# Computed volume per atom and density of crystals of two elements

We run UPET with PET-OMat-S on 12 crystals of two elements and report their calculated volume per atom and density in the table. We derive the mean atomic mass from the formula, not from the calculations.

```
crystal,mean atomic mass (u),volume per atom (Å³),density (g/cm³)
BaIn (CsCl type),126.08,39.240,5.335
KAg (P4/mmm),73.48,35.456,3.442
NdO (zinc blende),80.12,21.368,6.226
SrC2 (I4/mmm),37.21,19.249,3.210
TaAl (R-3m),103.97,17.398,9.923
IrW (Cmmm),188.03,15.377,20.305
FePt3 (P4/mmm),160.27,14.906,17.855
CuPd3 (Pmmm),95.70,14.534,10.934
InCu3 (P6_3/mmc),76.36,14.241,8.904
YCo5 (P6/mmm),63.93,13.705,7.746
W2N (P-31m),127.23,12.458,16.958
Ni3Si (P6_3/mmc),51.04,10.722,7.905
```

Crystals with a higher density mostly have a higher mean atomic mass as well. InCu3 and BaIn run against this tendency: InCu3 has the higher density of the two (8.904 g/cm³ against 5.335 g/cm³), yet its mean atomic mass, 76.36 u, is lower than that of BaIn, 126.08 u. BaIn is the less dense of the two although its atoms are heavier. The reason is that they take up more room, with a volume per atom of 39.240 Å³ against 14.241 Å³ for InCu3. The density reaches its maximum for IrW (20.305 g/cm³) and its minimum for SrC2 (3.210 g/cm³).